**Volume per atom and density across crystals that contain tin**

I ran PBE calculations in the unnamed code on 11 crystals that contain tin, and the table below collects their volume per atom and density. The mean atomic mass needs no calculation. It is fixed by the formula.

```
crystal	mean atomic mass (u)	volume per atom (Å³)	density (g/cm³)
SnPb2S3 (I4/mmm)	105	26.5	6.58
SrSn3Te4 (I4/mmm)	119	34.4	5.76
TiSn2Te3 (P6/mmm)	111	27.5	6.73
GeSn2Te4 (C2/m)	117	32.2	6.05
Ca3Sn3N2 (P-3m1)	63	22.6	4.63
Cu5Sn (P-6m2)	73	14.7	8.22
Sn2As2Se (I4/mmm)	93	25.3	6.12
GeSn2P2 (I4/mmm)	74	23.4	5.28
BaSnO3 (cubic perovskite)	61	14.6	6.93
SnSe3 (I4/mmm)	89	27.1	5.45
Sn2Bi2Te (P6mm)	157	34.6	7.53
```

As a rule, the mean atomic mass is higher where the volume per atom is larger, with some exceptions. Compare Ca3Sn3N2 with Cu5Sn: Ca3Sn3N2 has the larger volume per atom (22.6 Å³ versus 14.7 Å³), but a mean atomic mass (63 u) that is lower than that of Cu5Sn (73 u). Averaged over the 4 crystals that contain tellurium, the volume per atom is 32.2 Å³, against 22.0 Å³ for the rest. I find the largest volume per atom for Sn2Bi2Te (34.6 Å³) and the smallest for BaSnO3 (14.6 Å³).